Consider the following 7 crystals of space group P2_1/c. Their band gaps were calculated using GPAW at the PBEsol level, and the results are given in the table. The mean atomic mass listed here is fixed by the formula and is not part of the computed data.

```
crystal    mean atomic mass (u)  band gap (eV)
VInSe4                    80.27          0.000
WS2                       82.65          0.000
PtI2                     149.63          0.958
Zn3Sb2O8                  43.67          1.076
SrLa2SnO6                 58.01          1.860
BiAsO4                    57.98          3.254
CsHSO4                    32.85          5.694
```

Crystals with a higher mean atomic mass tend, on the whole, to have a smaller band gap. Compare PtI2 with VInSe4: PtI2 has the higher mean atomic mass, 149.63 u as against 80.27 u, and yet its band gap (0.958 eV) is larger than that of VInSe4 (0.000 eV). If we group together the 4 crystals that contain oxygen, their band gaps average 2.971 eV. The other crystals average 0.319 eV.